# Young's modulus and bulk modulus of crystals that contain aluminium

All the values in the table below come from calculations, not measurements: r2SCAN in the unnamed plane-wave code was used to work out the Young's modulus and bulk modulus of 13 crystals that contain aluminium.

| crystal | Young's modulus (GPa) | bulk modulus (GPa) |
|---|---|---|
| Al3Cd (P-6m2) | 73.86 | 78 |
| AlInP2 (I-42d) | 108.07 | 79 |
| AlAs (rock salt) | 110.91 | 91 |
| AlGa4InAs3P3 (P1) | 117.02 | 77 |
| Sc4Al3Cu (Im-3m) | 118.35 | 84 |
| AlAs (Pa-3) | 122.69 | 73 |
| AlGa5SbP5 (P3m1) | 124.15 | 80 |
| AlCu2 (I4/mmm) | 133.34 | 147 |
| ScAlN2 (P-4m2) | 173.04 | 174 |
| Al8CoCuRu2 (P4/mmm) | 187.54 | 128 |
| Ti6AlSnC2 (Fm-3m) | 197.55 | 161 |
| LuSc2AlO6 (R3) | 234.05 | 195 |
| TiAlN2 (P4/mmm) | 487.64 | 278 |

Of the crystals in the table, TiAlN2 has the highest Young's modulus, at 487.64 GPa, and Al3Cd has the lowest, at 73.86 GPa. Broadly speaking, where the bulk modulus is higher, the Young's modulus is higher as well. Not every pair follows this. The Young's modulus of AlInP2 (108.07 GPa) is lower than that of AlAs (Pa-3) (122.69 GPa), even though AlInP2 has a higher bulk modulus, 79 GPa against 73 GPa.